Using VASP with r2SCAN, the lattice parameter a and effective hole mass of 10 crystals of space group P-43m that contain arsenic were calculated, and they are listed in the following table.

| crystal | a (Å) | hole mass (mₑ) |
|---|---|---|
| B4As3P | 4.722 | 0.237 |
| Ga4As3P | 5.613 | 0.147 |
| Al4As3P | 5.624 | 0.288 |
| Ga3AlAs4 | 5.669 | 0.158 |
| GaAl3As4 | 5.675 | 0.232 |
| Ga3InAs4 | 5.780 | 0.087 |
| Sn3As4 | 5.818 | 0.383 |
| In4As3P | 6.056 | 0.059 |
| Mg3Cd3As4 | 6.247 | 0.162 |
| Y2Mg3As4 | 6.385 | 0.518 |

No clear connection between the lattice parameter a and the effective hole mass can be seen in this table.